Computed Poisson's ratio and mean nearest-neighbour distance for a set of crystals that contain gallium

The following table collects Poisson's ratio and mean nearest-neighbour distance for 15 crystals that contain gallium. These are calculated values, obtained with PET-MAD-S 1.6 using UPET.

```
crystal             Poisson's ratio  mean nearest-neighbour distance (Å)
Al2GaAs2N (P3m1)             0.3001                                2.198
AlGa3F12 (Im-3m)             0.2812                                1.841
GaIn3Sb2P2 (Cmm2)            0.2889                                2.551
AlGa2InBi2As2 (Pm)           0.2652                                2.552
Al5Ga3As4P4 (Cm)             0.2541                                2.365
Ga4SbAs4N (R3m)              0.2952                                2.343
GaIn4BAs3P3 (Cm)             0.2732                                2.332
Ga3As2N (P3m1)               0.2918                                2.204
Ta3V3GaGe (R3)               0.3169                                2.541
GaCuSeS (Pmm2)               0.3068                                2.323
CaGa2GeTe (P6_3mc)           0.2430                                2.668
AlGa2SbP2 (P3m1)             0.2537                                2.408
Al5GaN6 (Amm2)               0.2534                                1.901
GaCd2CuS4 (I-42m)            0.3522                                2.365
LiGaPdH6 (P-31c)             0.2856                                1.777
```

The Poisson's ratio ranges from 0.2430 for CaGa2GeTe to 0.3522 for GaCd2CuS4. The Poisson's ratio and the mean nearest-neighbour distance seem to vary independently of each other in this table. The mean Poisson's ratio is 0.2680 for the 6 crystals that contain aluminium, and 0.2948 for those that do not.